### Table of elastic constant C44, Debye temperature and lattice parameter a for crystals of space group P-6m2 that contain germanium

Below, the elastic constant C44, Debye temperature and lattice parameter a are listed for 9 crystals of space group P-6m2 that contain germanium. These values were obtained from calculations with PET-MAD-S 1.6 in UPET.

```
crystal    C44 (GPa)  elastic Debye temperature (K)  a (Å)
W2SiGe        217.78                            445  3.193
Ti4InGeC2     109.93                            543  3.113
RuMoGe         65.23                            386  4.244
NbRuGe         45.37                            343  4.289
SiGe           40.85                            422  3.907
BaAlGe         33.83                            301  4.354
TaRuGe         29.14                            267  4.260
VRuGe          19.56                            320  4.181
HfPt4Ge        18.42                            174  4.494
```

A tendency can be seen for the elastic constant C44 to be higher where the Debye temperature is higher. An exception is seen with Ti4InGeC2 and W2SiGe: Ti4InGeC2 has the higher Debye temperature (543 K against 445 K), yet its elastic constant C44 (109.93 GPa) is lower than that of W2SiGe (217.78 GPa). The elastic constant C44 ranges from 18.42 GPa for HfPt4Ge to 217.78 GPa for W2SiGe.